The table gives substitution energy and density of states near the Fermi level of 6 aluminium-doped crystals that contain tin. These are calculated values, obtained with PBEsol in VASP.

\begin{tabular}{lrrrr}
\hline
crystal & crystal structure & defect & substitution energy (eV) & DOS within 0.4 eV of the Fermi level (states/eV per atom) \\
\hline
Ni4CuAuSn2 & R-3m & Al-doped, cell of 32 atoms & 0.27 & 0.496 \\
Mg2CdSnSe4 & P4/mmm & Al-doped, cell of 32 atoms & -0.12 & 0.110 \\
Si5Sn & P-3m1 & Al-doped, cell of 36 atoms & 0.39 & 0.116 \\
AuSn & Cmcm & Al-doped, −1.5\% biaxial strain in the (11-20) plane, cell of 32 atoms & -0.14 & 0.361 \\
Si3Sn2 & R-3m & Al-doped, cell of 30 atoms & -0.34 & 0.128 \\
Si5GeSn2 & R3m & Al-doped, cell of 32 atoms & 0.32 & 0.136 \\
\hline
\end{tabular}

The substitution energy of Al-doped Si5Sn is the highest in the set (0.39 eV). The substitution energy of Al-doped Si3Sn2 is the lowest (-0.34 eV). There is no clear trend between the substitution energy and the density of states near the Fermi level here.